Calculated density and mean nearest-neighbour distance for 12 crystals of three elements. Method r2SCAN, program VASP. The mean atomic mass column comes from the formula, not from the calculations.

\begin{tabular}{lrrrr}
\hline
crystal & structure & density (g/cm³) & mean nearest-neighbour distance (Å) & mean atomic mass (u) \\
\hline
CsRbS3 & Cmc2\_1 & 3.195 & 2.6021 & 62.9 \\
NbAl10Mo & R-3 & 4.086 & 2.7095 & 38.2 \\
Mg5HgO6 & P4/mmm & 5.490 & 2.0762 & 34.8 \\
SiGe3O8 & Pmmm & 5.780 & 1.8441 & 31.2 \\
NbMoSi4 & Cmme & 5.958 & 2.6298 & 50.2 \\
La2SeS & P4/mmm & 5.986 & 2.9987 & 97.2 \\
AlCoGe & P4\_2/mmc & 6.093 & 2.4122 & 52.8 \\
Cd4CI4 & I4/mmm & 6.783 & 2.8026 & 107.7 \\
Pb4SeS3 & Pm-3m & 7.592 & 3.0165 & 125.5 \\
Hg3Te2Se & Imm2 & 7.725 & 2.7409 & 156.0 \\
LuAgO2 & R-3m & 8.328 & 2.1072 & 78.7 \\
HfSnO4 & P-4m2 & 8.950 & 2.0303 & 60.2 \\
\hline
\end{tabular}

In most rows a higher mean atomic mass goes with a larger mean nearest-neighbour distance. Counterexample: mean atomic mass of LuAgO2 is higher than that of NbAl10Mo (78.7 u, 38.2 u), yet the mean nearest-neighbour distance of LuAgO2 is smaller (2.1072 Å, 2.7095 Å). Hg3Te2Se and La2SeS also go against the trend: Hg3Te2Se has the higher mean atomic mass (156.0 u vs. 97.2 u), but its mean nearest-neighbour distance is smaller (2.7409 Å vs. 2.9987 Å).